I calculated the volume per atom and lattice parameter c of 10 crystals of space group P422 with r2SCAN, running the unnamed code, and set out the values in the table below.

```
crystal   volume per atom (Å³)   c (Å)
TaNbTe8                   30.4  6.9320
TaWTe8                    30.1  6.8735
TaNbSe8                   22.9  6.4433
TaWSe8                    22.6  6.3431
TaWS8                     18.5  6.0543
In8NiAg3                  21.4  5.6077
In8Ni3Ag                  19.4  5.5541
Ta8NiPt3                  17.1  5.0814
Ta8BC3                    13.1  4.9884
Ta8B3C                    13.4  4.9055
```

Of the crystals in the table, TaNbTe8 has the largest volume per atom, 30.4 Å³, and Ta8BC3 the smallest, 13.1 Å³. There is a tendency, though not a strict one, for the volume per atom to increase with the lattice parameter c. A counterexample: TaWS8 (lattice parameter c 6.0543 Å, volume per atom 18.5 Å³) and In8NiAg3 (lattice parameter c 5.6077 Å, volume per atom 21.4 Å³). The lattice parameter c of TaWS8 is larger, yet its volume per atom is smaller. In the series TaWS8 18.5 Å³, TaWSe8 22.6 Å³, TaWTe8 30.1 Å³, where only one element changes, passing down a group of the periodic table, the volume per atom rises at each step.